The table below lists the effective electron mass, volume per atom, density and band gap of 11 crystals that contain selenium, as calculated with AM05+U in VASP.

```
crystal       structure  electron mass (mₑ)  volume per atom (Å³)  density (g/cm³)  band gap (eV)
BeSe        zinc blende                0.35                 17.01            4.295           2.54
Mg2Zn2SeS3         P3m1                0.21                 21.41            3.437           2.26
ZnSe        zinc blende                0.13                 21.75            5.511           1.89
Zn3CdSe2S2         P3m1                0.14                 21.97            5.013           1.59
Zn2Cd2SeS3         P3m1                0.15                 22.56            4.883           1.44
GaCuSeS              Cc                0.13                 19.98            5.077           1.17
Zn3HgSe2S2         P3m1                0.11                 22.11            5.808           0.94
Zn2Pb2SeS3         P3m1                0.72                 26.10            5.729           0.70
CdSe        zinc blende                0.06                 28.54            5.567           0.56
Cd5Te3Se2         I-4m2                0.05                 32.14            5.699           0.51
Zn2Hg2SeS3         P3m1                0.07                 22.84            6.427           0.40
```

Of the crystals in the table, Zn2Pb2SeS3 has the largest effective electron mass, at 0.72 mₑ, and Cd5Te3Se2 the smallest, at 0.05 mₑ. Where the band gap is larger, the effective electron mass is usually larger too. ZnSe and Zn2Pb2SeS3 form an exception: the larger band gap belongs to ZnSe (1.89 eV, compared with 0.70 eV), whereas its effective electron mass (0.13 mₑ) is smaller than that of Zn2Pb2SeS3 (0.72 mₑ).